# Crystals that contain bismuth: net spin moments per atom outside the frozen 4f shells

For 10 crystals that contain bismuth, the net spin moments per atom outside the frozen 4f shells were calculated with PBE+U in VASP 6.6.1 and collected in the table below. Unlike the other columns, the mean atomic mass came directly from the formula of each crystal.

```
crystal                 net moment per atom, without frozen 4f (μB)  mean atomic mass (u)
SmV2BiO6 (P1)                                                 0.000                  55.7
NdGdBiSb3 (C2/m)                                              0.000                 146.0
SmV2BiO8 (I-4m2)                                              0.000                  49.1
Ho3V2Bi3O14 (R-3m)                                            0.001                  65.8
Tb3V2Bi3O14 (R-3m)                                            0.010                  65.0
GdErAg2Bi (P4_2/mnm)                                          1.449                 149.8
Gd4Tb8Co5Bi (Immm)                                            1.570                 133.6
Gd4Ho8Co5Bi (Immm)                                            1.588                 136.2
Eu2Tb3CuBi3 (P6_3/mcm)                                        1.707                 163.5
Nd3Eu2Bi3 (P6_3/mcm)                                          1.948                 170.4
```

Averaged over the 4 crystals that contain vanadium, the net spin moment per atom outside the frozen 4f shells was 0.003 μB. For the remaining crystals the mean was 1.377 μB. In most pairs of crystals, the one with the higher mean atomic mass also had the larger net spin moment per atom outside the frozen 4f shells. An example that did not follow was NdGdBiSb3 against Tb3V2Bi3O14. The mean atomic mass was 146.0 u for NdGdBiSb3 and 65.0 u for Tb3V2Bi3O14, yet the net spin moment per atom outside the frozen 4f shells of NdGdBiSb3 (0.000 μB) was smaller than that of Tb3V2Bi3O14 (0.010 μB). Likewise, GdErAg2Bi had a higher mean atomic mass than Gd4Ho8Co5Bi, 149.8 u compared with 136.2 u. Its net spin moment per atom outside the frozen 4f shells, at 1.449 μB, was nevertheless smaller than the 1.588 μB recorded for Gd4Ho8Co5Bi.